Using TPSSh as implemented in VASP, we computed the volume per atom, lattice parameter c and density of 6 crystals of space group I-4. The table below summarizes these values. The mean atomic mass in the table is not a calculated result, but follows directly from the chemical formula. Calculations of this kind do not show whether all of these crystals can be made, and some of them exist only on paper.

| crystal | volume per atom (Å³) | mean atomic mass (u) | c (Å) | density (g/cm³) |
|---|---|---|---|---|
| GeSnS4 | 26.634 | 53 | 9.3593 | 3.3 |
| BeCdSi2As4 | 21.482 | 60 | 10.9416 | 4.6 |
| ZnCu2GeSe4 | 21.917 | 73 | 11.1148 | 5.5 |
| NaGa2AgTe4 | 32.760 | 98 | 11.7343 | 4.9 |
| CaMgInAgSe4 | 29.660 | 75 | 11.7871 | 4.2 |
| ZnCu2GeTe4 | 27.116 | 97 | 11.9722 | 5.9 |

There is a broad tendency for the mean atomic mass to be higher in crystals whose lattice parameter c is larger. Compare CaMgInAgSe4 with NaGa2AgTe4. The lattice parameter c is larger for CaMgInAgSe4 (11.7871 Å against 11.7343 Å), but the mean atomic mass of CaMgInAgSe4 is lower (75 u against 98 u). The values of the lattice parameter c span from 9.3593 Å, found for GeSnS4, to 11.9722 Å, found for ZnCu2GeTe4. With an almost equal lattice parameter c, 11.7343 Å for NaGa2AgTe4 and 11.7871 Å for CaMgInAgSe4, the two crystals still differ clearly in their mean atomic mass: 98 u against 75 u.